Crystals that contain cobalt: degrees of spin polarisation near the Fermi level

For 12 crystals that contain cobalt, degrees of spin polarisation near the Fermi level were computed with PBE, using Quantum ESPRESSO, and are collected below. For the structures, a prior PBEsol relaxation was used. Mean atomic mass comes from the chemical formula, not from the calculations.

```json
[
  {"crystal": "HfCo", "structure": "CsCl type", "mean atomic mass (u)": 118.71, "degree of spin polarisation (%)": 8},
  {"crystal": "CoRu2Mo", "structure": "P-6m2", "mean atomic mass (u)": 89.26, "degree of spin polarisation (%)": 0},
  {"crystal": "CoRh", "structure": "P3m1", "mean atomic mass (u)": 80.92, "degree of spin polarisation (%)": 10},
  {"crystal": "CoRu", "structure": "CsCl type", "mean atomic mass (u)": 80.00, "degree of spin polarisation (%)": 49},
  {"crystal": "CoPdTeO", "structure": "R3m", "mean atomic mass (u)": 77.24, "degree of spin polarisation (%)": 30},
  {"crystal": "MnCoNi5Au", "structure": "Pmmm", "mean atomic mass (u)": 75.54, "degree of spin polarisation (%)": 37},
  {"crystal": "MnCoNi5Pt", "structure": "Pmmm", "mean atomic mass (u)": 75.30, "degree of spin polarisation (%)": 40},
  {"crystal": "Fe4Co2NiPt", "structure": "Amm2", "mean atomic mass (u)": 74.38, "degree of spin polarisation (%)": 62},
  {"crystal": "CoCu3", "structure": "Cmme", "mean atomic mass (u)": 62.39, "degree of spin polarisation (%)": 47},
  {"crystal": "Co2Cu3", "structure": "R-3m", "mean atomic mass (u)": 61.70, "degree of spin polarisation (%)": 38},
  {"crystal": "MnCo2Si", "structure": "Heusler", "mean atomic mass (u)": 50.22, "degree of spin polarisation (%)": 99},
  {"crystal": "CoO", "structure": "P4_2/mmc", "mean atomic mass (u)": 37.47, "degree of spin polarisation (%)": 63}
]
```

Crystals with a higher mean atomic mass tend to have a lower degree of spin polarisation near the Fermi level, though not in every case. An exception is CoRu against Co2Cu3. Its mean atomic mass is higher (80.00 u against 61.70 u), yet its degree of spin polarisation near the Fermi level is higher (49 % against 38 %). At the top of the range sits MnCo2Si, with a degree of spin polarisation near the Fermi level of 99 %. CoRu2Mo is at the bottom with 0 %.